Calculations with r2SCAN+rVV10, carried out in the unnamed code, give the surface energy and band gap of the 18 films with (110) faces listed below.

<table>
<tr><th>crystal</th><th>crystal structure</th><th>film</th><th>surface energy (J/m²)</th><th>band gap (eV)</th></tr>
<tr><td>TiFe2Si(110)</td><td>Heusler</td><td>8.0 Å</td><td>3.328</td><td>0.00</td></tr>
<tr><td>Nb8In(110)</td><td>I4/mmm</td><td>13.9 Å</td><td>2.852</td><td>0.00</td></tr>
<tr><td>Ta2Ni3(110)</td><td>P4/nmm</td><td>6.6 Å</td><td>2.711</td><td>0.00</td></tr>
<tr><td>HfNiGe(110)</td><td>half-Heusler</td><td>6.1 Å</td><td>2.618</td><td>0.00</td></tr>
<tr><td>NiSi(110)</td><td>Pnma</td><td>5.6 Å</td><td>2.349</td><td>0.00</td></tr>
<tr><td>BP(110)</td><td>zinc blende</td><td>16.1 Å</td><td>2.329</td><td>0.60</td></tr>
<tr><td>Cu(110)</td><td>fcc</td><td>8.8 Å</td><td>2.124</td><td>0.00</td></tr>
<tr><td>AlWO4(110)</td><td>C2/m</td><td>9.7 Å</td><td>1.861</td><td>1.32</td></tr>
<tr><td>NiCu2(110)</td><td>fluorite</td><td>9.4 Å</td><td>1.729</td><td>0.00</td></tr>
<tr><td>YTaO4(110)</td><td>C2/c</td><td>9.5 Å</td><td>1.446</td><td>4.42</td></tr>
<tr><td>YPO4(110)</td><td>I4_1/amd</td><td>12.2 Å</td><td>1.244</td><td>5.44</td></tr>
<tr><td>HfO2(110)</td><td>P4_2/mnm</td><td>6.9 Å</td><td>1.188</td><td>4.52</td></tr>
<tr><td>TiO2(110)</td><td>rutile</td><td>9.7 Å</td><td>1.174</td><td>1.76</td></tr>
<tr><td>CaF2(110)</td><td>fluorite</td><td>15.1 Å</td><td>0.854</td><td>6.49</td></tr>
<tr><td>ScAl2GaP4(110)</td><td>P4/mmm</td><td>12.9 Å</td><td>0.755</td><td>0.00</td></tr>
<tr><td>MgZnTe2(110)</td><td>I-42d</td><td>11.1 Å</td><td>0.451</td><td>2.50</td></tr>
<tr><td>Cu4SeO(110)</td><td>P-43m</td><td>13.2 Å</td><td>0.395</td><td>0.53</td></tr>
<tr><td>Cs3AlF6(110)</td><td>Fm-3m</td><td>13.0 Å</td><td>0.368</td><td>5.86</td></tr>
</table>

TiFe2Si(110) has the highest surface energy in the table, 3.328 J/m², and Cs3AlF6(110) the lowest surface energy, 0.368 J/m². On the whole, a higher surface energy goes with a smaller band gap in this table. For AlWO4(110) and ScAl2GaP4(110) the tendency does not hold. With 1.861 J/m², the surface energy of AlWO4(110) is higher than the 0.755 J/m² of ScAl2GaP4(110), yet its band gap, 1.32 eV, is larger than 0.00 eV. Taken on their own, the 4 crystals that contain nickel give a mean surface energy of 2.352 J/m², against 1.455 J/m² for the rest. Close in surface energy (1.188 J/m² and 1.174 J/m²), the crystals HfO2(110) and TiO2(110) are far apart in band gap, at 4.52 eV and 1.76 eV.